# Data set of band gap, density and mean nearest-neighbour distance for crystals of space group P-4m2

For 16 crystals of space group P-4m2, the table reports the band gap, density and mean nearest-neighbour distance. These are calculated values: VASP was used with r2SCAN throughout. The column with the mean atomic mass is derived from the formula of each crystal rather than calculated.

| crystal | mean atomic mass (u) | band gap (eV) | density (g/cm³) | mean nearest-neighbour distance (Å) |
|---|---|---|---|---|
| MnFeNi3Pd3 | 75.77 | 0.000 | 9.75 | 2.5656 |
| WSiC2 | 58.99 | 0.000 | 8.38 | 1.9344 |
| TaAlO4 | 45.32 | 3.454 | 7.65 | 1.9041 |
| Hf4Ti2SiGeO16 | 48.60 | 4.288 | 6.97 | 1.8007 |
| ZnHgS2 | 82.52 | 0.910 | 6.06 | 2.4022 |
| Ga3AgAs2Te2 | 90.26 | 0.243 | 5.65 | 2.5537 |
| In2SbAs | 106.58 | 0.000 | 5.56 | 2.7145 |
| Ga2In4Sb3As3 | 99.06 | 0.000 | 5.53 | 2.6347 |
| CdPbS2 | 95.93 | 1.431 | 5.26 | 2.6393 |
| Ga3BP2N2 | 38.74 | 0.531 | 4.79 | 1.9944 |
| GaIn5P6 | 69.14 | 1.112 | 4.64 | 2.5136 |
| CdZnS2 | 60.48 | 1.919 | 4.49 | 2.3999 |
| KYCdN2 | 53.69 | 0.391 | 3.97 | 2.4634 |
| MgGeP2 | 39.72 | 0.572 | 3.01 | 2.3937 |
| Ca2SeS | 47.80 | 3.501 | 2.39 | 2.7624 |
| ZrSi3O8 | 25.29 | 5.196 | 2.12 | 1.6389 |

The mean nearest-neighbour distance and the mean atomic mass tend to go together in this table: a larger mean nearest-neighbour distance usually comes with a higher mean atomic mass. Ca2SeS and ZnHgS2 go against this tendency. The mean nearest-neighbour distance of Ca2SeS (2.7624 Å) is larger than that of ZnHgS2 (2.4022 Å), yet its mean atomic mass (47.80 u) is lower than the mean atomic mass of ZnHgS2 (82.52 u). With a mean nearest-neighbour distance of 2.4022 Å for ZnHgS2 and 2.3937 Å for MgGeP2, the two are close in this respect. Their mean atomic mass, however, differs clearly, at 82.52 u against 39.72 u.